**Computed maximum gap near the Fermi level and maximum shift of a host atom for a set of point defects in crystals that contain gallium**

This table reports calculated maximum gap near the Fermi level and maximum shift of a host atom for 10 point defects in crystals that contain gallium. All values come from LDA calculations performed in Quantum ESPRESSO 7.5.

| crystal | crystal structure | defect | max. gap near the Fermi level (eV) | max. shift of a host atom (Å) |
|---|---|---|---|---|
| InGaZnO4 | R3m | Ga-on-Zn antisite, cell of 28 atoms | 1.5 | 0.09 |
| AlGaIn6N8 | P3m1 | N interstitial, cell of 33 atoms | 0.6 | 0.95 |
| Ga2AsP | P-4m2 | Cu interstitial, cell of 33 atoms | 0.6 | 0.07 |
| La2AlGaO6 | C2/m | Ga vacancy, cell of 39 atoms | 3.8 | 0.14 |
| AlGaIn2O6 | P-6m2 | O vacancy (next to 3 Al), cell of 29 atoms | 1.0 | 0.04 |
| GaP | R-3m | Ga interstitial, cell of 29 atoms | 0.5 | 0.21 |
| GaIn2N3 | P3m1 | N vacancy (site 2 of 6), cell of 35 atoms | 0.7 | 0.13 |
| GaN | zinc blende | N interstitial, cell of 33 atoms | 1.2 | 0.65 |
| AlGaIn4N6 | P3m1 | Al interstitial, cell of 37 atoms | 0.5 | 0.53 |
| MgGa2O4 | spinel | H interstitial, cell of 29 atoms | 3.3 | 0.31 |

The maximum shift of a host atom ranges from 0.04 Å for the O vacancy in AlGaIn2O6 to 0.95 Å for the N interstitial in AlGaIn6N8. No clear relation between maximum gap near the Fermi level and maximum shift of a host atom is apparent in this table. Averaged over the 4 crystals that contain nitrogen, the maximum shift of a host atom is 0.56 Å. The remaining crystals average 0.14 Å.